The table below lists the distance to the site's neighbours and substitution energy of 8 niobium-doped crystals that contain oxygen, calculated with PBEsol in the unnamed code.

```
crystal    crystal structure                                                                defect  mean distance to neighbours (Å)  substitution energy (eV)
Zr2HfTiO8              I-42m                                            Nb-doped, cell of 60 atoms                            2.150                      3.36
BiVO4               I4_1/amd                                            Nb-doped, cell of 36 atoms                            1.838                     -0.18
Zr3GeO8                I-42m                                            Nb-doped, cell of 24 atoms                            2.172                      3.36
La2Ti2O7              Cmc2_1                                            Nb-doped, cell of 44 atoms                            1.967                      1.74
ZrO2                P4_2/nmc                                            Nb-doped, cell of 24 atoms                            1.999                      3.34
ScVO4               I4_1/amd                                            Nb-doped, cell of 36 atoms                            1.827                     -0.06
ReO3                  P6_322  Nb-doped, +1.5% biaxial strain in the (0001) plane, cell of 24 atoms                            1.972                     -2.98
ZrTi3O8                   Pm                                            Nb-doped, cell of 24 atoms                            1.933                      1.77
```

Distance to the site's neighbours ranges from 1.827 Å for Nb-doped ScVO4 up to 2.172 Å for Nb-doped Zr3GeO8. Distance to the site's neighbours and substitution energy tend to rise together here, with some exceptions. Against the tendency, Nb-doped ReO3 shows a larger distance to the site's neighbours than Nb-doped ScVO4 (1.972 Å vs. 1.827 Å), while its substitution energy is lower (-2.98 eV vs. -0.06 eV). Nb-doped La2Ti2O7 and Nb-doped ReO3 have nearly the same distance to the site's neighbours (1.967 Å and 1.972 Å) but clearly different substitution energies (1.74 eV and -2.98 eV). Mean distance to the site's neighbours: 2.063 Å for the 4 crystals that contain zirconium, 1.901 Å for all others.

Energies are for neutral defects, with the pure elements as the source and sink of atoms.